For 7 point defects in crystals that contain sulfur, the table gives the distance to the site's neighbours and change in volume per atom as calculated with PBEsol in GPAW 26.7.0.

| crystal | crystal structure | defect | mean distance to neighbours (Å) | change in volume (%) |
|---|---|---|---|---|
| CuBS2 | I-42d | 12.5% Si, +0.5% biaxial strain in the (001) plane | 2.15 | 2.0 |
| CuS2 | Pa-3 | 6.25% Se | 2.18 | 1.2 |
| CuInS2 | I-42d | 25% Si | 2.21 | -2.6 |
| Ti2CuS4 | spinel | 12.5% As | 2.46 | 1.8 |
| Zn5SeS4 | R3m | Ga-doped, cell of 40 atoms | 2.47 | 1.2 |
| Ni3Sn2S2 | R-3m | 12.5% As | 2.66 | -1.4 |
| GeS | R3m | 12.5% Sb | 2.76 | 2.9 |

Of the crystals in the table, GeS with 12.5% Sb has the largest change in volume per atom, 2.9 %, and CuInS2 with 25% Si the smallest change in volume per atom, -2.6 %. The change in volume per atom does not follow the distance to the site's neighbours in any recognisable way within this table.